For 14 crystals of space group P3m1 we calculated the density and volume per atom with rev-vdW-DF2 in CP2K 2026.2, and the results are gathered in the table below. While the other values are calculated, the mean atomic mass is read off from the composition given by the formula.

| crystal | density (g/cm³) | volume per atom (Å³) | mean atomic mass (u) |
|---|---|---|---|
| HfPt3Te4Se4 | 8.749 | 25.147 | 133 |
| MoSnTe4 | 6.697 | 29.966 | 121 |
| TaW3Se6S2 | 8.580 | 20.488 | 106 |
| PtSnSe3S | 6.976 | 23.119 | 97 |
| TaMoSe3S | 7.252 | 20.831 | 91 |
| TaW3SeS7 | 7.644 | 18.753 | 86 |
| Zr4TeSe6S | 5.347 | 25.838 | 83 |
| Ge2Sn2TeSe4S3 | 5.243 | 24.345 | 77 |
| TaMoSeS3 | 6.434 | 19.445 | 75 |
| HfTiSe2S2 | 5.615 | 22.101 | 75 |
| TiSnSe2S2 | 4.672 | 23.024 | 65 |
| GaB5As3P3 | 4.322 | 14.133 | 37 |
| Ga3B3AsN5 | 5.191 | 10.303 | 32 |
| Si2C | 2.915 | 12.947 | 23 |

Looking at the volume per atom, the values span from 10.303 Å³ for Ga3B3AsN5 to 29.966 Å³ for MoSnTe4. Sorting the table by mean atomic mass shows the volume per atom mostly rising with it, so crystals with a higher mean atomic mass usually have a larger volume per atom. TaW3Se6S2 and Ge2Sn2TeSe4S3 break the pattern: TaW3Se6S2 has the higher mean atomic mass of the two (106 u versus 77 u), and still its volume per atom (20.488 Å³) is smaller than that of Ge2Sn2TeSe4S3 (24.345 Å³). Splitting the table helps here: the 4 crystals that contain tellurium reach a mean volume per atom of 26.324 Å³, and the remaining ones 18.514 Å³.